**Crystals that contain bromine: band gaps**

The rows hold 16 crystals that contain bromine. Their band gaps are calculated values, obtained with LDA in GPAW. All crystal structures had been relaxed with PBE+D3(BJ) before these calculations. The mean atomic mass was not computed. It is read off the chemical formula.

```
crystal       structure  band gap (eV)  mean atomic mass (u)
WBiBr             P-6m2            0.0                157.57
NbBiBr             P3m1            0.0                127.26
NbSbBr             P3m1            0.0                 98.19
Sc2Bi2As3Br3       C2/m            0.0                 97.23
GePbBr6            P312            0.8                 94.91
YBr3               C2/m            3.3                 82.15
CuBr2            P4/mmm            0.0                 74.45
ZrHf2TiBr4N4       Fmm2            1.3                 72.64
TiBr3               R-3            0.0                 71.89
HfTiBr2N2          Pmm2            0.9                 69.03
VSbP2Br2          P-6m2            0.0                 65.74
ZrHfBr2Cl6           P1            3.1                 64.22
NaAlBr4            Cmmm            1.9                 61.60
Zr2Br3Cl5            P1            3.0                 59.94
BeBr2              Ibam            5.0                 56.27
BeBrCl             Pbam            5.3                 41.46
```

Crystals with a higher mean atomic mass tend to have a smaller band gap. YBr3 and VSbP2Br2 go against this. YBr3 has the higher mean atomic mass (82.15 u against 65.74 u) but the larger band gap (3.3 eV against 0.0 eV). GePbBr6 and TiBr3 likewise go against the tendency. With 94.91 u, GePbBr6 has the higher mean atomic mass of the two. TiBr3 has 71.89 u. Yet the band gap of GePbBr6, 0.8 eV, is larger than that of TiBr3, 0.0 eV. The crystals that contain chlorine, 3 of them, have a mean band gap of 3.8 eV. For those that do not, it is 1.0 eV.